### Calculated values of refractive index and volume per atom across crystals that contain hydrogen

This table summarises the refractive index and volume per atom of 16 crystals that contain hydrogen. Each value comes from a PBE calculation run in VASP.

| crystal | structure | long-wavelength refractive index | volume per atom (Å³) |
|---|---|---|---|
| AlHO2 | Pmn2_1 | 1.79 | 7.3 |
| Li2PtH4 | I4/mmm | 2.16 | 9.5 |
| YGaH2O4 | Pm | 1.97 | 10.0 |
| K2SnH6O6 | R-3 | 1.65 | 11.0 |
| NaLiPtH4 | I-4m2 | 1.97 | 11.6 |
| YHO2 | Pmn2_1 | 1.90 | 11.7 |
| NaH2N | Fddd | 1.54 | 12.7 |
| Na2PtH4 | I4/mmm | 1.86 | 13.3 |
| Cs2SnH6O6 | R-3 | 1.66 | 13.6 |
| KHF2 | I4/mcm | 1.37 | 14.2 |
| CdHClO | P6_3mc | 1.86 | 16.1 |
| PH4F | P6_3mc | 1.44 | 16.2 |
| SrHCl | P4/nmm | 1.87 | 20.0 |
| Sr4H4BrCl3 | I4mm | 1.90 | 20.6 |
| BaHCl | P4/nmm | 1.89 | 23.6 |
| BaHBr | P4/nmm | 1.97 | 25.8 |

Li2PtH4 tops the table for refractive index with 2.16, while KHF2 comes last with 1.37. There is no obvious connection between the volume per atom and the refractive index of these crystals. The 3 crystals that contain platinum have a mean refractive index of 2.00, compared with 1.75 for the rest. With PBE, the calculated volumes are typically slightly larger than measured, so the densities come out slightly too low.